The following table gives distance to the site's neighbours and change in volume per atom for 11 point defects in crystals that contain tellurium, as calculated by the unnamed code at the r2SCAN+D4 level.

| crystal | crystal structure | defect | mean distance to neighbours (Å) | change in volume (%) |
|---|---|---|---|---|
| Ga2Tl2TeSe3 | R3m | 8.33% Sb | 2.62 | -0.053 |
| GaCuTe2 | I-42d | Cd-doped, cell of 40 atoms | 2.78 | 0.757 |
| ZnTe | zinc blende | 12.5% Ga | 2.74 | 2.461 |
| MgZn6Te7 | R3m | Al-doped, cell of 42 atoms | 2.68 | 1.027 |
| Ga2Te5 | I4/m | 6.25% Zn | 2.66 | -0.846 |
| HgTe | zinc blende | 6.25% As | 2.57 | -1.750 |
| Ga2TeSe | P3m1 | 8.33% As | 2.44 | -0.864 |
| GaInCuAgTe4 | I-4 | 12.5% Hg | 2.79 | 0.465 |
| TeSe | P2 | 8.33% Sb | 2.67 | -2.101 |
| Sb3Te2 | R-3m | I-doped, cell of 65 atoms | 3.39 | 0.910 |
| Ga2TeSe2 | I4_1md | Bi-doped, cell of 30 atoms | 2.71 | 0.114 |

In most cases, the larger the change in volume per atom, the larger the distance to the site's neighbours. The tendency does not hold for Al-doped MgZn6Te7 compared with GaInCuAgTe4 with 12.5% Hg. Although Al-doped MgZn6Te7 has the larger change in volume per atom (1.027 %, against 0.465 % for GaInCuAgTe4 with 12.5% Hg), its distance to the site's neighbours of 2.68 Å is smaller than the 2.79 Å of GaInCuAgTe4 with 12.5% Hg.